Results for crystals of space group C2/m: densities of states near the Fermi level

For 12 crystals of space group C2/m, densities of states near the Fermi level were calculated with r2SCAN using VASP. The results are given below. Structures used here come from an earlier relaxation with PBEsol. The mean atomic mass is not a calculated result. It follows from the chemical formula. The results do not address whether each crystal can be made. Not all of them have been made, and some exist only on paper.

```
crystal     mean atomic mass (u)  DOS within 0.2 eV of the Fermi level (states/eV per atom)
TaW                        182.4                                                      0.647
Hf4CdPt                    170.2                                                      0.547
TaNbRe2                    161.6                                                      0.500
Pd2Pt3                     159.6                                                      1.719
TaReSi2Pb2                 139.6                                                      0.298
Cu3Ir                       95.7                                                      0.640
Co2Ru                       73.0                                                      1.045
Ta2Cr2CN3                   65.0                                                      0.363
NiCu7                       62.9                                                      0.362
CoNi4                       58.7                                                      1.100
CoNi6                       58.7                                                      1.018
HfTiNb2C4                   57.5                                                      0.302
```

Density of states near the Fermi level and mean atomic mass show no consistent connection in these data. TaReSi2Pb2 and HfTiNb2C4 are nearly matched in density of states near the Fermi level, at 0.298 states/eV per atom and 0.302 states/eV per atom. Their mean atomic mass values, 139.6 u and 57.5 u, are not.